Distance to the site's neighbours and change in volume per atom of lead-doped crystals

For 14 lead-doped crystals, the distance to the site's neighbours and change in volume per atom were calculated at the PBEsol level using VASP. The results are collected in the following table.

| crystal | crystal structure | defect | mean distance to neighbours (Å) | change in volume (%) |
|---|---|---|---|---|
| Al3CuAg | P3m1 | Pb-doped, cell of 45 atoms | 3.1149 | 2.6 |
| NaInSe2 | R-3m | Pb-doped, cell of 28 atoms | 2.9034 | 1.5 |
| AlGaSbP | R3m | Pb-doped, cell of 28 atoms | 2.7880 | 1.9 |
| AlGa5Sb2As4 | Cm | Pb-doped, cell of 24 atoms | 2.7555 | 3.6 |
| ScCuTeS | Pmm2 | Pb-doped, cell of 32 atoms | 2.6578 | 4.0 |
| Mn2CoNiSb2 | R3m | Pb-doped, cell of 24 atoms | 2.5787 | 0.7 |
| CoCu2SnS4 | I-42m | Pb-doped, cell of 32 atoms | 2.7001 | 4.1 |
| ZrN | rock salt | Pb-doped, cell of 32 atoms | 2.4129 | 2.6 |
| GaInCu2Se4 | I-4 | Pb-doped, cell of 32 atoms | 2.8713 | 5.1 |
| InP | rock salt | Pb-doped, cell of 32 atoms | 2.8295 | 1.1 |
| NiPtSiGe | Pmn2_1 | Pb-doped, cell of 32 atoms | 2.8042 | 3.4 |
| Ti2ReB2 | P4/mbm | Pb-doped, cell of 30 atoms | 2.7003 | 2.5 |
| Al3Ga3As4P2 | P3m1 | Pb-doped, cell of 36 atoms | 2.7117 | 2.4 |
| AlAgO2 | P6_3/mmc | Pb-doped, cell of 32 atoms | 2.1642 | 6.6 |

Of all entries, Pb-doped AlAgO2 has the largest change in volume per atom (6.6 %) and Pb-doped Mn2CoNiSb2 the smallest (0.7 %). Plotting the change in volume per atom against the distance to the site's neighbours for these entries gives no recognizable trend. With distance to the site's neighbours values of 2.9034 Å and 2.8713 Å, Pb-doped NaInSe2 and Pb-doped GaInCu2Se4 are almost equal in this respect. Their changes in volume per atom, 1.5 % and 5.1 %, differ clearly. Of the crystals in the table, 3 contain phosphorus. Their mean change in volume per atom is 1.8 %, against 3.3 % for the others.